The 10 crystals of space group P4/mmm in the table are listed with their minimum optical phonon frequency, Young's modulus and density. These were obtained from calculations with SevenNet-l3i5+D3(BJ) in SevenNet. The mean atomic mass is not a calculated result. It follows from the formula.

```
crystal,min. optical phonon at Γ (cm⁻¹),mean atomic mass (u),Young's modulus (GPa),density (g/cm³)
KN3,78.49,20,18.8,1.956
RbN3,86.84,32,18.6,2.706
CsN3,75.14,44,15.9,3.183
NaLiTa2O6,-193.45,49,261.5,6.547
Sr2ScTaO6,-52.49,50,222.8,6.150
Ba2SrZr3O9,-46.90,52,224.3,5.776
RbNaTa2O6,-53.53,57,265.4,7.314
Ba2TaAlO6,97.69,58,251.3,7.369
Ba2ZrSnO6,83.24,58,231.6,6.520
CsRbCl2,35.50,72,26.4,3.628
```

In the table, RbNaTa2O6 has the highest Young's modulus, at 265.4 GPa, and CsN3 has the lowest Young's modulus, at 15.9 GPa. A higher Young's modulus generally goes with a higher density. An exception: KN3, with a higher Young's modulus than CsN3 (18.8 GPa against 15.9 GPa), has a density of 1.956 g/cm³, which is lower than the 3.183 g/cm³ of CsN3. Of the crystals in the table, 6 contain oxygen. Their mean Young's modulus is 242.8 GPa, against 19.9 GPa for the remaining ones. Series with one element going down a group: KN3 18.8 GPa, RbN3 18.6 GPa, CsN3 15.9 GPa. The Young's modulus falls throughout. The table reports imaginary frequencies as negative values. A structure with at least one of them is not stable in the form shown.